The table below gives the longitudinal speed of sound, bulk modulus and volume per atom of 9 crystals of space group C2/m, calculated with PET-MAD-S 1.6 in UPET.

```
crystal    longitudinal speed of sound (km/s)  bulk modulus (GPa)  volume per atom (Å³)
Ti2WMoC4                                7.307               261.4                10.213
AlGaW2B2                                6.282               256.8                11.493
ZrTa6C7                                 5.830               251.9                11.360
Hf2SiGeO8                               7.457               247.7                10.499
WCS                                     5.978               224.8                11.741
Zr2Hf3N5                                5.984               218.5                11.851
Ta2I                                    3.875               112.3                21.435
Cd2Bi2O7                                3.731                65.8                16.591
Ge4Sn3Te7                               3.474                39.6                29.175
```

The highest longitudinal speed of sound in the table belongs to Hf2SiGeO8, at 7.457 km/s, and the lowest to Ge4Sn3Te7, at 3.474 km/s. On the whole, the volume per atom and the longitudinal speed of sound move in opposite directions: a larger volume per atom mostly goes with a lower longitudinal speed of sound.

Compare Zr2Hf3N5 with ZrTa6C7: the volume per atom is 11.851 Å³ for Zr2Hf3N5 and 11.360 Å³ for ZrTa6C7, so Zr2Hf3N5 has the larger volume per atom. Its longitudinal speed of sound, however, is higher, 5.984 km/s against 5.830 km/s. The mean longitudinal speed of sound is 6.522 km/s among the 3 crystals that contain tungsten and 5.059 km/s among those that do not.